All change in volume per atom and distance to the site's neighbours values for the 11 point defects in crystals that contain indium below were calculated in UPET 0.3.1 at the PET-OMat-S level.

\begin{tabular}{lrrrr}
\hline
crystal & crystal structure & defect & change in volume (\%) & mean distance to neighbours (Å) \\
\hline
Sc3InN4 & Cmmm & 25\% C & 2.74 & 2.319 \\
In2Ni6BiSb & Pmm2 & 8.33\% Mn & 1.45 & 2.655 \\
In3SbP2 & P3m1 & Te-doped, cell of 24 atoms & 0.67 & 2.905 \\
Al2GaIn3N6 & Cm & Ge-doped, cell of 36 atoms & 0.49 & 1.939 \\
InBiO3 & R3c & Ge-doped, cell of 40 atoms & -0.12 & 2.325 \\
InSb & I-4m2 & 25\% Hg, −1\% biaxial strain in the (001) plane & -0.51 & 3.073 \\
YScInN3 & Imm2 & Ti-doped, −1\% biaxial strain in the (100) plane, cell of 30 atoms & -0.54 & 2.220 \\
Sc2InN3 & P-3m1 & Mg-doped, cell of 36 atoms & -1.00 & 2.310 \\
In5Bi2P3 & I-4m2 & 10\% Si & -2.24 & 2.527 \\
InAs & zinc blende & 12.5\% Si & -2.56 & 2.494 \\
In2FeS4 & spinel & N-doped, cell of 28 atoms & -3.10 & 1.946 \\
\hline
\end{tabular}

At one end of the range stands Sc3InN4 with 25% C, whose change in volume per atom of 2.74 % is the largest in the table, and at the other end N-doped In2FeS4, with -3.10 %. The values give no clear sign that the change in volume per atom depends on the distance to the site's neighbours here. Ge-doped Al2GaIn3N6 and N-doped In2FeS4 have nearly the same distance to the site's neighbours, 1.939 Å and 1.946 Å, but clearly different values of the change in volume per atom, 0.49 % and -3.10 %.